**Table of density, mean nearest-neighbour distance and formation energy for crystals that contain tungsten**

What follows is a table of density, mean nearest-neighbour distance and formation energy for 15 crystals that contain tungsten, computed with Quantum ESPRESSO 7.5 at the PBE level. The mean atomic mass in the table is not a result of the calculations but follows directly from the chemical formula.

```
crystal            density (g/cm³)  mean atomic mass (u)  mean nearest-neighbour distance (Å)  formation energy (eV/atom)
Re3W (P4/mmm)                 20.1                   186                                2.710                        0.20
ReW3 (P4_2/mmc)               19.1                   184                                2.595                        0.12
Ta3W (P4/mmm)                 17.2                   182                                2.837                       -0.03
AlW2 (P4_2/mnm)               14.2                   132                                2.566                       -0.04
TiW (R-3m)                    11.6                   116                                2.854                        0.26
RuWN (P4/nmm)                 14.1                   100                                2.316                       -0.02
TaW2N3 (P-6m2)                15.5                    98                                2.210                       -0.42
VW3Si4Ge4 (Imm2)               9.7                    84                                2.625                       -0.14
Nb2W3C2N3 (P-6m2)             12.4                    80                                2.190                       -0.47
WMoN2 (C2/m)                  12.6                    77                                2.173                       -0.31
Cs2ZrWCl6 (P-3m1)              4.3                    75                                2.765                       -1.37
WO2 (rutile)                  10.6                    72                                1.986                       -1.83
WMo2N3 (C2/m)                 11.4                    70                                2.174                       -0.35
WSiC2 (P-4m2)                  8.2                    59                                1.952                        0.43
KW3O9 (P6mm)                   6.6                    57                                2.030                       -2.18
```

As a rule, though not without exceptions, the crystals whose mean nearest-neighbour distance is larger are also those whose mean atomic mass is higher. An example that runs the other way is Cs2ZrWCl6, whose mean nearest-neighbour distance of 2.765 Å is larger than the 2.316 Å of RuWN, while its mean atomic mass, 75 u, is lower than the 100 u found for RuWN.

A further exception is TiW, which has a larger mean nearest-neighbour distance than Re3W (2.854 Å against 2.710 Å), yet its mean atomic mass, at 116 u, is lower than that of Re3W, which is 186 u. With mean nearest-neighbour distances of 2.595 Å and 2.625 Å, ReW3 and VW3Si4Ge4 are almost alike in this respect, yet their mean atomic masses differ clearly, at 184 u and 84 u. Of all entries, TiW has the largest mean nearest-neighbour distance, at 2.854 Å, while WSiC2 has the smallest mean nearest-neighbour distance, at 1.952 Å. With PBE, calculated volumes are usually a little larger than the measured values, so the densities come out slightly low.